The table lists minimum direct gap and ionisation energy for 8 films with (10-10) faces that contain nitrogen, all calculated with PBE0@PBE in GPAW 26.7.0. Before these calculations, the structures had been relaxed with PBEsol.

\begin{tabular}{lrrrr}
\hline
crystal & crystal structure & film & minimum direct gap (eV) & ionisation energy (eV) \\
\hline
BN(10-10) & – & 9 Å, B at the surface & 6.99 & 7.6 \\
Ga2BN3(10-10) & – & 8 Å, B at the surface & 4.03 & 7.1 \\
AlN(10-10) & wurtzite & 10.8 Å & 4.75 & 7.0 \\
GaN(10-10) & – & 8 Å, Ga at the surface & 3.56 & 6.9 \\
AlGa2N3(10-10) & – & 8 Å, Al at the surface & 3.80 & 6.7 \\
GaIn3N4(10-10) & – & 12 Å, Ga at the surface & 1.47 & 6.5 \\
InN(10-10) & – & 12 Å, In at the surface & 1.23 & 6.2 \\
Ga2InN3(10-10) & – & 8 Å, In at the surface & 1.93 & 5.9 \\
\hline
\end{tabular}

Where the minimum direct gap was larger, the ionisation energy was mostly higher too. Against this tendency, AlN(10-10) had a larger minimum direct gap than Ga2BN3(10-10) (4.75 eV and 4.03 eV) but a lower ionisation energy (7.0 eV and 7.1 eV).